Computed density and volume per atom, crystals that contain antimony

I ran PBEsol calculations in Quantum ESPRESSO 7.5 for 12 crystals that contain antimony and collected their density and volume per atom in the table below.

```
crystal      structure  density (g/cm³)  volume per atom (Å³)
K2AgSbBr6        Fm-3m            3.923                  33.3
TlSbTe2           R-3m            7.458                  32.4
BiSb         rock salt            8.805                  31.2
Cs2AuSbCl6       Fm-3m            4.498                  29.4
In2BiSb           P4mm            8.214                  28.3
Ga2In4Sb3P3       P3m1            5.238                  27.9
SbAs3               Pm            6.162                  23.3
TaNb3Sb4          Pmm2            9.480                  20.7
TaNb3Sb2As2         Cm            9.373                  18.9
AlBSbN            P3m1            4.994                  14.4
Al2GaSbN4           Pm            5.023                  12.5
NaSbO3            Cmcm            5.520                  11.6
```

The volume per atom ranges from 11.6 Å³ for NaSbO3 to 33.3 Å³ for K2AgSbBr6. In this set, knowing the volume per atom of a crystal tells me little about its density. I use density = mean atomic mass / volume per atom, with mass in u and volume in Å³, times 1.6605 for g/cm³. In2BiSb and Ga2In4Sb3P3 have nearly the same volume per atom (28.3 Å³ and 27.9 Å³) but clearly different densities: 8.214 g/cm³ and 5.238 g/cm³.